### Shear modulus, Poisson's ratio and elastic constant C12 of crystals that contain carbon

Below you will find 9 crystals that contain carbon, together with their shear modulus, Poisson's ratio and elastic constant C12. These numbers were calculated using UPET and PET-MAD-S 1.6.

```
crystal	structure	shear modulus (GPa)	Poisson's ratio	C12 (GPa)
VW3CN3	P3m1	163	0.28	181
NbWSiC	P3m1	140	0.26	144
ZrHfC2	P4/mmm	166	0.18	126
V4SiC3	P6_3/mmc	149	0.22	114
HfNbSiC	R3m	81	0.29	94
InC	rock salt	61	0.31	88
VGaC2	R3m	66	0.33	128
HfTiC2	P4/mmm	177	0.19	127
Ca3Hf3Ge2C2	P-4m2	61	0.23	48
```

- As a rule, crystals with a higher shear modulus have a lower Poisson's ratio, though there are exceptions.
- Compare HfNbSiC with Ca3Hf3Ge2C2. Although HfNbSiC has the higher shear modulus of the two (81 GPa and 61 GPa), its Poisson's ratio of 0.29 is higher than the 0.23 of Ca3Hf3Ge2C2.
- Of the crystals in the table, VGaC2 has the highest Poisson's ratio, at 0.33, and ZrHfC2 has the lowest, at 0.18.